### Table of density, volume per atom and density of states near the Fermi level for crystals that contain molybdenum

In this round I calculated density, volume per atom and density of states near the Fermi level for 7 crystals that contain molybdenum using VASP 6.6.1 with r2SCAN, and I list the values here.

```json
[
  {"crystal": "Mo3B2 (P4/mbm)", "density (g/cm³)": 9.0, "volume per atom (Å³)": 11.40, "DOS within 0.2 eV of the Fermi level (states/eV per atom)": 0.5},
  {"crystal": "Co6WMo (P-6m2)", "density (g/cm³)": 11.6, "volume per atom (Å³)": 11.36, "DOS within 0.2 eV of the Fermi level (states/eV per atom)": 0.6},
  {"crystal": "TiMoN2 (P6_3/mmc)", "density (g/cm³)": 7.2, "volume per atom (Å³)": 9.85, "DOS within 0.2 eV of the Fermi level (states/eV per atom)": 0.4},
  {"crystal": "NbMo3 (R-3m)", "density (g/cm³)": 9.8, "volume per atom (Å³)": 16.16, "DOS within 0.2 eV of the Fermi level (states/eV per atom)": 0.5},
  {"crystal": "Ta2W4Mo (R-3m)", "density (g/cm³)": 17.2, "volume per atom (Å³)": 16.42, "DOS within 0.2 eV of the Fermi level (states/eV per atom)": 0.4},
  {"crystal": "CuIrWMo (Pmm2)", "density (g/cm³)": 15.5, "volume per atom (Å³)": 14.35, "DOS within 0.2 eV of the Fermi level (states/eV per atom)": 0.6},
  {"crystal": "Ta2WMo3 (Amm2)", "density (g/cm³)": 14.0, "volume per atom (Å³)": 16.43, "DOS within 0.2 eV of the Fermi level (states/eV per atom)": 0.5}
]
```

I see a general tendency for a larger volume per atom to go with a higher density. The trend fails for Mo3B2 and Co6WMo. Mo3B2 leads in volume per atom, 11.40 Å³ to 11.36 Å³, and yet its density of 9.0 g/cm³ is lower than the 11.6 g/cm³ of Co6WMo. Throughout, density equals the mean atomic mass over the volume per atom, times 1.6605 when the mass is in u, the volume in Å³ and the density in g/cm³.